### Computed elastic constant C44, density and minimum optical phonon frequency for a set of crystals that contain titanium

The table lists the elastic constant C44, density and minimum optical phonon frequency of 14 crystals that contain titanium, which I calculated with PBEsol in the unnamed plane-wave code.

| crystal | structure | C44 (GPa) | density (g/cm³) | min. optical phonon at Γ (cm⁻¹) |
|---|---|---|---|---|
| TiNbB | P3m1 | 45.3 | 5.975 | 226.1 |
| Ti3C2N | P-3m1 | 217.8 | 5.186 | 193.3 |
| Ti2RuMo | P4/mmm | 75.2 | 8.266 | 146.5 |
| HfTi3CN3 | P4mm | 163.1 | 7.744 | 137.3 |
| ZrHfTi2N4 | P4mm | 137.4 | 8.263 | 133.0 |
| MgTiN2 | P3m1 | 1.8 | 3.855 | 128.7 |
| TiMoCN | P4mm | 132.5 | 7.204 | 127.6 |
| HfTiC2 | P4/nmm | 167.7 | 9.327 | 127.3 |
| Zr2TiSi2 | P4/mbm | 128.0 | 5.516 | 126.1 |
| TiPdSi | P-62m | 112.8 | 6.962 | 106.1 |
| TiNbC2 | P-3m1 | 130.6 | 6.177 | 100.6 |
| TiTaNb2N4 | P4mm | 97.2 | 9.548 | 93.4 |
| Ba3Zr2TiO9 | P-3m1 | 107.3 | 6.281 | 82.4 |
| Ti4Al5Ag | P4/mmm | 98.6 | 4.560 | 64.8 |

I find no clear link between the minimum optical phonon frequency and the elastic constant C44 in this set. Of all entries, TiNbB shows the highest minimum optical phonon frequency, at 226.1 cm⁻¹, while the lowest minimum optical phonon frequency belongs to Ti4Al5Ag, at 64.8 cm⁻¹.